### Maximum zone-centre phonon frequency without LO shift, formation energy and minimum optical phonon frequency for crystals that contain indium

This table gives the maximum zone-centre phonon frequency without LO shift, formation energy and minimum optical phonon frequency of 8 crystals that contain indium. Every value was computed with PET-MAD-S 1.6 using UPET 0.3.1.

```json
[
  {"crystal": "Sc3InN (Pm-3m)", "max. phonon at Γ, no LO shift (cm⁻¹)": 452.4, "formation energy (eV/atom)": -1.29, "min. optical phonon at Γ (cm⁻¹)": 150.1},
  {"crystal": "InIrAs (half-Heusler)", "max. phonon at Γ, no LO shift (cm⁻¹)": 164.8, "formation energy (eV/atom)": -0.14, "min. optical phonon at Γ (cm⁻¹)": 116.6},
  {"crystal": "Ga5In3C6 (Pm)", "max. phonon at Γ, no LO shift (cm⁻¹)": 725.1, "formation energy (eV/atom)": 0.67, "min. optical phonon at Γ (cm⁻¹)": 55.9},
  {"crystal": "In5As4P (I-4m2)", "max. phonon at Γ, no LO shift (cm⁻¹)": 301.5, "formation energy (eV/atom)": -0.38, "min. optical phonon at Γ (cm⁻¹)": 43.1},
  {"crystal": "Al7InP8 (R3m)", "max. phonon at Γ, no LO shift (cm⁻¹)": 477.6, "formation energy (eV/atom)": -0.68, "min. optical phonon at Γ (cm⁻¹)": 41.3},
  {"crystal": "CuInS2 (C2/m)", "max. phonon at Γ, no LO shift (cm⁻¹)": 272.4, "formation energy (eV/atom)": -0.49, "min. optical phonon at Γ (cm⁻¹)": 21.9},
  {"crystal": "GaIn3Se4 (Cmmm)", "max. phonon at Γ, no LO shift (cm⁻¹)": 152.5, "formation energy (eV/atom)": -0.52, "min. optical phonon at Γ (cm⁻¹)": -55.9},
  {"crystal": "ScGa2In3N6 (C2)", "max. phonon at Γ, no LO shift (cm⁻¹)": 647.5, "formation energy (eV/atom)": -0.34, "min. optical phonon at Γ (cm⁻¹)": -132.4}
]
```

At 725.1 cm⁻¹, the maximum zone-centre phonon frequency without LO shift of Ga5In3C6 is the highest listed. GaIn3Se4 sits at the other end with 152.5 cm⁻¹. Here, formation energy and maximum zone-centre phonon frequency without LO shift show no consistent connection.

Negative entries in the phonon table denote imaginary frequencies, which indicate that the structure is not stable in this form.